# Crystals that contain germanium, with volume per atom and density

Calculated volume per atom and density are tabulated for 15 crystals that contain germanium. Calculations were done with r2SCAN in GPAW. The mean atomic mass is not a calculated result. It follows from the formula.

| crystal | structure | volume per atom (Å³) | density (g/cm³) | mean atomic mass (u) |
|---|---|---|---|---|
| YRe2GeC | Cmcm | 15.98 | 11.3 | 109.2 |
| Zn3Ni3Ge2 | Pmm2 | 12.70 | 8.5 | 64.7 |
| GeSn3C4 | P-43m | 14.91 | 6.6 | 59.6 |
| Ge3Pb | P-4m2 | 27.01 | 6.5 | 106.3 |
| HfGe2Sn | R3m | 28.64 | 6.4 | 110.6 |
| GeSn3C2 | P6_3mc | 19.72 | 6.4 | 75.5 |
| GeSnC4 | P3m1 | 11.37 | 5.8 | 39.9 |
| In2CdGeSb4 | I-42m | 33.10 | 5.7 | 112.7 |
| AlInGe4N2 | P-6m2 | 17.49 | 5.5 | 57.5 |
| TiGeO4 | Pnc2 | 9.72 | 5.3 | 30.7 |
| SiGe4Sn3 | P3m1 | 26.82 | 5.2 | 84.3 |
| Si7Ge3Pb2 | Cm | 23.36 | 4.9 | 69.1 |
| SiGe2Sn | R3m | 24.91 | 4.9 | 73.0 |
| MgGeN2 | P3m1 | 11.96 | 4.3 | 31.2 |
| Si7GeC6 | Cm | 12.14 | 3.3 | 24.4 |

A tendency is seen: as the mean atomic mass rises, the volume per atom mostly rises with it. Compare YRe2GeC (mean atomic mass 109.2 u, volume per atom 15.98 Å³) with SiGe2Sn (mean atomic mass 73.0 u, volume per atom 24.91 Å³). YRe2GeC has the higher mean atomic mass, yet the smaller volume per atom. Another exception is given by Zn3Ni3Ge2 and AlInGe4N2. The mean atomic mass of Zn3Ni3Ge2 is higher, at 64.7 u against 57.5 u, but its volume per atom of 12.70 Å³ is smaller than that of AlInGe4N2, which is 17.49 Å³. Similar mean atomic mass does not imply similar volume per atom, as shown by YRe2GeC (109.2 u, 15.98 Å³) and HfGe2Sn (110.6 u, 28.64 Å³). In2CdGeSb4 has the largest volume per atom in the table, at 33.10 Å³. TiGeO4 has the smallest, at 9.72 Å³.